Take 13 oxygen vacancies. Their defect formation energy, maximum shift of a host atom and outward shift of the neighbours, as listed below, were obtained from MACE-MPA-0 calculations in MACE 0.3.16.

```
crystal     crystal structure                                               defect  defect formation energy (eV)  max. shift of a host atom (Å)  mean outward shift of neighbours (Å)
SiO2                   C222_1            O vacancy (site 2 of 3), cell of 35 atoms                         5.493                          0.880                                -0.464
HfSi3O8                    C2            O vacancy (site 2 of 4), cell of 23 atoms                         5.767                          0.690                                -0.356
BaTaSbO6                 P312                          O vacancy, cell of 26 atoms                         3.625                          0.546                                 0.135
Mg2ZnCdO4                  Cm            O vacancy (site 2 of 8), cell of 31 atoms                         4.366                          0.490                                -0.030
Al4Bi2O9                 Pbam            O vacancy (site 1 of 4), cell of 29 atoms                         5.206                          0.438                                 0.108
Cu2O                     R-3m                          O vacancy, cell of 23 atoms                         2.647                          0.415                                -0.264
MgZnO2                    R3m  O vacancy (next to 3 Mg and 1 Zn), cell of 27 atoms                         5.891                          0.361                                -0.089
MgZn2O3                  P3m1            O vacancy (site 6 of 6), cell of 35 atoms                         4.265                          0.349                                -0.235
TiO2                 I4_1/amd                          O vacancy, cell of 29 atoms                         4.711                          0.295                                 0.252
CaSO4                    Cmcm            O vacancy (site 1 of 2), cell of 47 atoms                         3.084                          0.191                                -0.159
Ba3ZnRu2O9              P-3m1           O vacancy (next to 2 Ru), cell of 29 atoms                         3.012                          0.120                                 0.110
AlInO3               P6_3/mmc            O vacancy (3-fold site), cell of 29 atoms                         6.617                          0.105                                 0.105
Ti5Ge3O              P6_3/mcm                          O vacancy, cell of 35 atoms                         4.666                          0.067                                 0.058
```

In the table, the O vacancy in AlInO3 has the highest defect formation energy. That value is 6.617 eV. At the other end sits the O vacancy in Cu2O, with 2.647 eV. Now compare the defect formation energy with the maximum shift of a host atom. In this table there is no clear relation between them. These are neutral defects. Their energies count atoms as exchanged with the pure elements.